# Crystals of space group C222_1 and their calculated volume per atom and band gap

For this part of the work we calculated the volume per atom and band gap of 10 crystals of space group C222_1, using PBE as implemented in VASP, and the results are collected in the table below. The mean atomic mass in the table is not a result of the calculations but follows directly from the formula.

\begin{tabular}{lrrr}
\hline
crystal & volume per atom (Å³) & band gap (eV) & mean atomic mass (u) \\
\hline
TiTaSiC3 & 12.6 & 0.0 & 48.82 \\
Li2GaInO4 & 12.8 & 2.3 & 32.80 \\
BaTiO3 & 13.8 & 2.2 & 46.64 \\
SnSiO4 & 17.4 & 2.9 & 35.13 \\
AlGa2AsPN & 17.7 & 0.7 & 47.72 \\
ZrSiO4 & 21.5 & 4.8 & 30.55 \\
GaIn2P3 & 24.4 & 0.7 & 65.38 \\
GaIn2As3 & 27.6 & 0.0 & 87.35 \\
Zn2CdTe3 & 31.6 & 0.8 & 104.33 \\
GaIn2Sb3 & 34.2 & 0.0 & 110.77 \\
\hline
\end{tabular}

In most cases, the crystals whose mean atomic mass is higher are those whose band gap is smaller. This tendency does not hold everywhere. Zn2CdTe3 has a higher mean atomic mass than TiTaSiC3 (104.33 u against 48.82 u), yet its band gap of 0.8 eV is larger than the 0.0 eV of TiTaSiC3. For the rest of the table the mean band gap is 0.4 eV, whereas for the 4 crystals that contain oxygen it is 3.0 eV.